### Survey of band gap and mean nearest-neighbour distance across films that contain sulfur

We consider 12 films that contain sulfur. Their band gap and mean nearest-neighbour distance were computed in the unnamed code at the PBEsol level and are listed below.

```
crystal,crystal structure,film,band gap (eV),mean nearest-neighbour distance (Å)
PbS(110),rock salt,6.3 Å,0.00,2.87
CsCrS2(11-20),R-3m,3.7 Å,0.00,2.58
PbSnS2(10-10),R-3m,5.9 Å,0.45,2.63
CsAg3S2(100),C2/m,14.6 Å,0.46,2.61
Ag2S(100),P4_32_12,8.9 Å,0.95,2.43
HgSO4(100),Pmn2_1,9.8 Å,1.46,1.61
CdS(110),zinc blende,10.3 Å,1.55,2.48
ZnHgSeS(11-20),P3m1,6.1 Å,1.62,2.38
ZnGa2S4(101),I-42m,9.3 Å,2.06,2.22
Zn2Cd3Te3S2(11-20),R3m,4.3 Å,2.21,2.48
Mg2ZnCd2S5(100),Imm2,8.0 Å,2.24,2.39
CdSO4(100),Pmn2_1,9.8 Å,2.94,1.61
```

A similar mean nearest-neighbour distance does not imply a similar band gap. For Ag2S(100) the values are 2.43 Å and 0.95 eV. For Mg2ZnCd2S5(100) they are 2.39 Å and 2.24 eV. The mean nearest-neighbour distance and the band gap tend to move in opposite directions. Where the mean nearest-neighbour distance is larger, the band gap is mostly smaller. Not every pair follows this. Zn2Cd3Te3S2(11-20) has a mean nearest-neighbour distance of 2.48 Å, and HgSO4(100) one of 1.61 Å. The band gap of Zn2Cd3Te3S2(11-20) is larger, however, at 2.21 eV compared with 1.46 eV. Of the crystals listed, 4 contain cadmium. Their mean band gap is 2.23 eV. The mean for the remainder is 0.88 eV.